Computed outward shift of the neighbours and defect formation energy for hafnium vacancies

Here are the outward shift of the neighbours and defect formation energy of 9 hafnium vacancies. None of these values is taken from experiment: each comes from my own SevenNet-l3i5+D3(BJ) calculation in SevenNet 0.13.0.

| crystal | crystal structure | defect | mean outward shift of neighbours (Å) | defect formation energy (eV) |
|---|---|---|---|---|
| LaHf2AgO6 | Pmn2_1 | Hf vacancy, cell of 39 atoms | 0.14 | 13.2 |
| Zr2Hf2Se7S | Pm | Hf vacancy (next to 1 S and 5 Se), cell of 23 atoms | 0.08 | 6.4 |
| Hf3TiSe8 | P2/m | Hf vacancy (site 3 of 3), cell of 23 atoms | -0.06 | 6.9 |
| ZrHfO4 | P-4m2 | Hf vacancy, cell of 23 atoms | 0.09 | 16.7 |
| Hf2Se3S | P3m1 | Hf vacancy (next to 3 S and 3 Se), cell of 23 atoms | 0.24 | 6.6 |
| HfSiO4 | I4_1/amd | Hf vacancy, cell of 35 atoms | 0.13 | 18.0 |
| HfSe2 | CdI2 type | Hf vacancy, +1.5% biaxial strain in the (0001) plane, cell of 26 atoms | 0.05 | 6.2 |
| HfO2 | P4_2/nmc | Hf vacancy, +3% biaxial strain in the (001) plane, cell of 23 atoms | 0.36 | 5.7 |
| HfSeS | – | Hf vacancy, sheet, cell of 35 atoms | 0.00 | 7.5 |

In this table I find no clear relation between the outward shift of the neighbours and the defect formation energy.